I used GPAW 26.7.0 with r2SCAN to calculate the shear modulus and density for 9 crystals that contain nickel. The table gives the values I obtained. Unlike the other columns, the mean atomic mass comes from the formula and not from the calculations.

| crystal | structure | shear modulus (GPa) | density (g/cm³) | mean atomic mass (u) |
|---|---|---|---|---|
| AlNi | R-3m | 71 | 5.817 | 42.84 |
| LiNi2Ge | Heusler | 44 | 7.336 | 49.24 |
| NiO | rock salt | 97 | 6.716 | 37.35 |
| GaNi | CsCl type | 51 | 8.928 | 64.21 |
| AlNi | P4/mmm | 82 | 6.044 | 42.84 |
| ScNiP | half-Heusler | 78 | 4.943 | 44.87 |
| NiH | rock salt | 74 | 7.924 | 29.85 |
| BeNi | CsCl type | 104 | 6.435 | 33.85 |
| Ni3Ru | Cu3Au type | 104 | 10.182 | 69.29 |

Comparing the mean atomic mass with the shear modulus, I did not see a consistent pattern in these crystals.